For 11 crystals of space group P-43m, the table gives the mean nearest-neighbour distance, density and formation energy as calculated with PET-OMat-S in UPET. Unlike the other columns, the mean atomic mass is fixed by the chemical formula.

| crystal | mean nearest-neighbour distance (Å) | density (g/cm³) | mean atomic mass (u) | formation energy (eV/atom) |
|---|---|---|---|---|
| Al3InN4 | 1.9533 | 4.41 | 31 | −1.02 |
| Nb4GeC3 | 2.1734 | 6.01 | 60 | 0.17 |
| Al3BAs4 | 2.2837 | 3.88 | 49 | −0.24 |
| SiGe7 | 2.4620 | 4.76 | 67 | 0.01 |
| TaCu3Se4 | 2.4642 | 6.12 | 86 | −0.52 |
| In4AsP3 | 2.5979 | 4.78 | 78 | −0.23 |
| SrLiIn3P4 | 2.5985 | 3.85 | 63 | −0.43 |
| Mg3CdSe4 | 2.6092 | 3.76 | 63 | −1.09 |
| Hg4Te3Se | 2.8009 | 7.42 | 158 | −0.16 |
| Ca4GeBr4 | 2.9501 | 2.81 | 61 | −1.42 |
| Y4Sb2Te3 | 3.0372 | 4.40 | 109 | −0.77 |

The density ranges from 2.81 g/cm³ for Ca4GeBr4 to 7.42 g/cm³ for Hg4Te3Se. In most cases, a crystal whose formation energy is higher also has a higher density. Compare SiGe7 with TaCu3Se4: the formation energy is 0.01 eV/atom and −0.52 eV/atom, so SiGe7 has the higher formation energy. The density of SiGe7 (4.76 g/cm³) is nevertheless lower than that of TaCu3Se4 (6.12 g/cm³).